### Computed defect formation energy and maximum gap near the Fermi level across point defects in crystals that contain silicon

The table below lists the defect formation energy and maximum gap near the Fermi level of 6 point defects in crystals that contain silicon, all calculated with PBEsol in VASP.

| crystal | crystal structure | defect | defect formation energy (eV) | max. gap near the Fermi level (eV) |
|---|---|---|---|---|
| SiGe4 | Imma | Si-on-Ge antisite (site 4 of 4), cell of 30 atoms | 0.04 | 0.25 |
| Si7Ge | Amm2 | H interstitial, cell of 33 atoms | 1.30 | 0.26 |
| Si7Ge3 | R3m | Ge-on-Si antisite (site 2 of 7), cell of 40 atoms | −0.04 | 0.28 |
| HfSiGeSnO8 | I-4m2 | O vacancy (2-fold site), cell of 23 atoms | 5.57 | 1.13 |
| SnSiO4 | Cmmm | Si vacancy, cell of 23 atoms | 13.51 | 2.20 |
| SiO2 | rutile | O interstitial, cell of 49 atoms | 5.37 | 5.30 |

On the whole, the maximum gap near the Fermi level and the defect formation energy go up together: a larger maximum gap near the Fermi level tends to come with a higher defect formation energy. The Ge-on-Si antisite in Si7Ge3 and the Si-on-Ge antisite in SiGe4 go the other way. Although the maximum gap near the Fermi level of the Ge-on-Si antisite in Si7Ge3 (0.28 eV) is larger than that of the Si-on-Ge antisite in SiGe4 (0.25 eV), the defect formation energy of the Ge-on-Si antisite in Si7Ge3 (−0.04 eV) is lower than that of the Si-on-Ge antisite in SiGe4 (0.04 eV). In terms of maximum gap near the Fermi level, the Si-on-Ge antisite in SiGe4 sits at the low end with 0.25 eV and the O interstitial in SiO2 at the high end with 5.30 eV.